Below are the mean nearest-neighbour distance and surface energy of 9 films that contain tin. They were calculated with LAMMPS, using rigid-ion Morse.

| crystal | crystal structure | film | mean nearest-neighbour distance (Å) | surface energy (J/m²) |
|---|---|---|---|---|
| ZnSnO3(10-11) | R-3 | 8.8 Å | 1.96 | 2.504 |
| SnSiO4(110) | I4_1/amd | 7.0 Å | 1.70 | 2.147 |
| GeSnO4(010) | Cmmm | 16.4 Å | 1.91 | 1.913 |
| TiSnO4(100) | Cmmm | 10.0 Å | 1.94 | 1.897 |
| MgSnO3(11-20) | R-3 | 5.3 Å | 1.98 | 1.830 |
| SnO2(100) | I4_1/amd | 8.0 Å | 1.97 | 1.798 |
| SrSnO3(001) | Pnma | 8.6 Å | 2.10 | 1.703 |
| Sr2SnO4(110) | Cmce | 13.0 Å | 2.15 | 1.433 |
| CaSnO3(10-11) | R-3 | 4.5 Å | 2.11 | 1.095 |

ZnSnO3(10-11) had the highest surface energy in the table (2.504 J/m²), and CaSnO3(10-11) had the lowest surface energy (1.095 J/m²). Mean nearest-neighbour distance and surface energy tended to move in opposite directions: where the mean nearest-neighbour distance was larger, the surface energy was mostly lower. One exception was ZnSnO3(10-11): its mean nearest-neighbour distance was larger than that of GeSnO4(010) (1.96 Å against 1.91 Å), yet its surface energy was higher (2.504 J/m² against 1.913 J/m²).